### Point defects in crystals that contain carbon: calculated change in volume per atom and distance to the site's neighbours

The following table gives the change in volume per atom and distance to the site's neighbours for 11 point defects in crystals that contain carbon. These values come from PBE calculations carried out in the unnamed code.

<table>
<tr><th>crystal</th><th>crystal structure</th><th>defect</th><th>change in volume (%)</th><th>mean distance to neighbours (Å)</th></tr>
<tr><td>GeSn2C</td><td>Cm</td><td>B-doped, cell of 36 atoms</td><td>-3.97</td><td>1.5619</td></tr>
<tr><td>Ge2Sn2C</td><td>Cm</td><td>25% In</td><td>-1.35</td><td>2.2607</td></tr>
<tr><td>Ti3WC2</td><td>Ima2</td><td>N-doped, cell of 24 atoms</td><td>-0.67</td><td>2.1014</td></tr>
<tr><td>GeC</td><td>Imm2</td><td>Ga-doped, cell of 30 atoms</td><td>-0.64</td><td>2.0200</td></tr>
<tr><td>Ti3Al2W3C4</td><td>P-3m1</td><td>Ta-doped, cell of 48 atoms</td><td>0.23</td><td>2.1297</td></tr>
<tr><td>HfTa3C4</td><td>Pm-3m</td><td>B-doped, cell of 32 atoms</td><td>0.51</td><td>2.2698</td></tr>
<tr><td>HfTa2Nb2C5</td><td>R3m</td><td>B-doped, cell of 30 atoms</td><td>0.55</td><td>2.2773</td></tr>
<tr><td>HfSiC2</td><td>P3m1</td><td>Al-doped, cell of 32 atoms</td><td>0.87</td><td>2.0660</td></tr>
<tr><td>Si5GeC4</td><td>I-4</td><td>In-doped, cell of 40 atoms</td><td>2.41</td><td>2.2284</td></tr>
<tr><td>Zr8CN7</td><td>C2/m</td><td>14.3% B</td><td>2.43</td><td>2.3388</td></tr>
<tr><td>Zr3CN2</td><td>C2/m</td><td>Si-doped, cell of 24 atoms</td><td>4.12</td><td>2.4759</td></tr>
</table>

The change in volume per atom spans from -3.97 % for B-doped GeSn2C to 4.12 % for Si-doped Zr3CN2. A larger distance to the site's neighbours is, in most cases, accompanied by a larger change in volume per atom. The trend does not hold for Ge2Sn2C with 25% In and Al-doped HfSiC2. Although the distance to the site's neighbours of Ge2Sn2C with 25% In is larger (2.2607 Å compared with 2.0660 Å), its change in volume per atom is smaller, at -1.35 % against 0.87 %. B-doped HfTa3C4 and In-doped Si5GeC4 likewise do not follow the tendency. The distance to the site's neighbours is larger for B-doped HfTa3C4 (2.2698 Å) than for In-doped Si5GeC4 (2.2284 Å), whereas the change in volume per atom is smaller for B-doped HfTa3C4 (0.51 %) than for In-doped Si5GeC4 (2.41 %). Ge2Sn2C with 25% In and In-doped Si5GeC4 are close in distance to the site's neighbours (2.2607 Å versus 2.2284 Å) but differ clearly in change in volume per atom (-1.35 % versus 2.41 %). Separating the 4 crystals that contain germanium from the rest gives a mean change in volume per atom of -0.89 % for this group and 1.15 % for the remainder.